We calculated volume per atom, formation energy and Young's modulus for 19 crystals that contain zinc. The method was SevenNet-0+D3(BJ) and the program was SevenNet. The results are collected in the table below. Unlike the other columns, the mean atomic mass was not computed. It is simply read off from the formula.

| crystal | structure | mean atomic mass (u) | volume per atom (Å³) | formation energy (eV/atom) | Young's modulus (GPa) |
|---|---|---|---|---|---|
| MgZnF4 | P-42_1m | 28 | 11.527 | −2.912 | 105.71 |
| ZnCdBr4 | C2/m | 83 | 27.300 | −1.067 | 23.03 |
| Sr2ZnTeO6 | C2/m | 46 | 12.732 | −2.147 | 98.50 |
| Zn6Te5Se | C2 | 92 | 27.235 | −0.435 | 38.75 |
| MgZnCd2O4 | P3m1 | 47 | 14.237 | −1.531 | 70.63 |
| Sr2ZnBiP | P2_1/m | 96 | 30.286 | −0.832 | 35.25 |
| ZnBe2Cd3Se6 | P1 | 75 | 23.169 | −0.618 | 53.01 |
| ZnO | rock salt | 41 | 9.952 | −1.392 | 133.59 |
| ZnSnN2 | P2_1/c | 53 | 14.286 | −0.025 | 130.34 |
| ZnCdHgTe3 | P3m1 | 127 | 32.488 | −0.277 | 24.52 |
| Mg10ZnCdO12 | P-1 | 26 | 9.728 | −2.573 | 213.84 |
| MgHf2ZnO6 | R3 | 54 | 11.545 | −2.989 | 158.78 |
| Zn2CdHgTe2Se2 | Cmm2 | 107 | 28.559 | −0.400 | 32.57 |
| Zn4SiSnO8 | F-43m | 38 | 10.861 | −1.739 | 118.34 |
| MgSc4ZnO8 | F-43m | 28 | 11.988 | −3.200 | 162.32 |
| Mg4ZnCdO6 | P-3m1 | 31 | 10.081 | −2.306 | 192.16 |
| Zn2PbO4 | spinel | 57 | 12.571 | −1.182 | 82.46 |
| ZnCdTe2 | Cm | 108 | 31.236 | −0.376 | 30.76 |
| ZnAl2SiAs4 | I-42m | 56 | 22.250 | −0.293 | 69.98 |

Of all the crystals here, Mg10ZnCdO12 has the highest Young's modulus, with 213.84 GPa. The lowest Young's modulus is found for ZnCdBr4, with 23.03 GPa. Compare the columns for Young's modulus and volume per atom. Where the Young's modulus is higher, the volume per atom is mostly smaller. The tendency does not hold everywhere. Take ZnSnN2 and Zn2PbO4. The Young's modulus of ZnSnN2 is 130.34 GPa and that of Zn2PbO4 is 82.46 GPa, so ZnSnN2 has the higher Young's modulus. Even so, the volume per atom of ZnSnN2 is larger than that of Zn2PbO4, 14.286 Å³ compared with 12.571 Å³. MgSc4ZnO8 and Zn4SiSnO8 also go against the tendency. With 162.32 GPa, the Young's modulus of MgSc4ZnO8 is higher than the 118.34 GPa of Zn4SiSnO8. Its volume per atom, however, is larger, at 11.988 Å³ compared with 10.861 Å³. It helps to look at a subset. Among the crystals, 6 contain magnesium. Their mean Young's modulus is 150.57 GPa, against 67.01 GPa for the remaining ones.